# Crystals that contain silicon: transverse speed of sound, Poisson's ratio and elastic constant C44

We calculated the transverse speed of sound, Poisson's ratio and elastic constant C44 of 18 crystals that contain silicon with SevenNet-0. The runs were done in SevenNet. The table shows the results.

| crystal | transverse speed of sound (km/s) | Poisson's ratio | C44 (GPa) |
|---|---|---|---|
| MgSiN2 (I-42d) | 5.308 | 0.2847 | 146.34 |
| Si7PbC8 (P3m1) | 4.729 | 0.2577 | 89.11 |
| ZrSiO4 (I4_1/amd) | 4.495 | 0.3055 | 86.17 |
| ZrSi5C6 (P3m1) | 4.420 | 0.3401 | 35.50 |
| SiO2 (P3_221) | 4.171 | 0.0579 | 54.64 |
| SiGeSn2O8 (I-4m2) | 3.723 | 0.3146 | 67.22 |
| HfSiGeSnO8 (I-4m2) | 3.628 | 0.3124 | 72.93 |
| Zr2SiSnO8 (I-4m2) | 3.446 | 0.3525 | 37.70 |
| Ti3Co3Si2Ge (P-62m) | 2.941 | 0.3633 | 67.96 |
| ZrSiS4 (I4_1/amd) | 2.870 | 0.3411 | 31.85 |
| V10Si3Sn3 (P-62m) | 2.728 | 0.3502 | 45.68 |
| Ti3Co3SiGe2 (P-6) | 2.701 | 0.3685 | 65.51 |
| Si5GeSn2 (P-42m) | 2.607 | 0.3200 | 30.09 |
| LiIr2Si (Heusler) | 2.145 | 0.3692 | 86.23 |
| TiNi8Si6Ge (R3) | 1.904 | 0.4330 | 21.29 |
| Si2Sn2C (R3m) | 1.753 | 0.3798 | 20.83 |
| Si5Sn3 (R3) | 1.623 | 0.3874 | 11.76 |
| Cs2SiF6 (Fm-3m) | 1.068 | 0.3616 | 4.57 |

Crystals with a higher elastic constant C44 mostly have a higher transverse speed of sound. Compare LiIr2Si and ZrSi5C6. LiIr2Si has a higher elastic constant C44, 86.23 GPa against 35.50 GPa. Yet its transverse speed of sound is lower, 2.145 km/s against 4.420 km/s.